### Work function, mean nearest-neighbour distance and density of states near the Fermi level across films that contain silver

We calculate the work function, mean nearest-neighbour distance and density of states near the Fermi level of 10 films that contain silver with PBE in VASP and collect the values in the table below.

```
crystal        crystal structure                     film  work function (eV)  mean nearest-neighbour distance (Å)  DOS within 0.2 eV of the Fermi level (states/eV per atom)
Cd2AgAu(111)                   –   7 Å, Cd at the surface                4.15                               2.9270                                                      0.323
CoAg(11-20)                 R-3m                    9.5 Å                4.21                               2.5262                                                      1.097
ScAg2(001)                I4/mmm                   13.5 Å                4.40                               2.9355                                                      0.792
SrAg2(110)                  Imma                    4.1 Å                2.98                               2.9247                                                      0.344
CaAg(100)                   Cmcm                    6.1 Å                3.26                               3.0113                                                      0.679
NiCuAgSn(100)             Pmn2_1                    6.7 Å                4.58                               2.6694                                                      0.622
InAg(11-20)              WC type                    6.5 Å                4.07                               2.8354                                                      0.407
Cu2Ag3(001)                    –  10 Å, Cu at the surface                4.30                               2.7206                                                      0.282
MgAlAg2(110)             Heusler                    9.2 Å                4.31                               2.8078                                                      0.349
LiAg(110)              CsCl type                   11.2 Å                3.51                               2.7080                                                      0.310
```

Sorting by the work function leaves the density of states near the Fermi level without any clear pattern. Cu2Ag3(001) shows the lowest density of states near the Fermi level, 0.282 states/eV per atom, and CoAg(11-20) the highest, 1.097 states/eV per atom.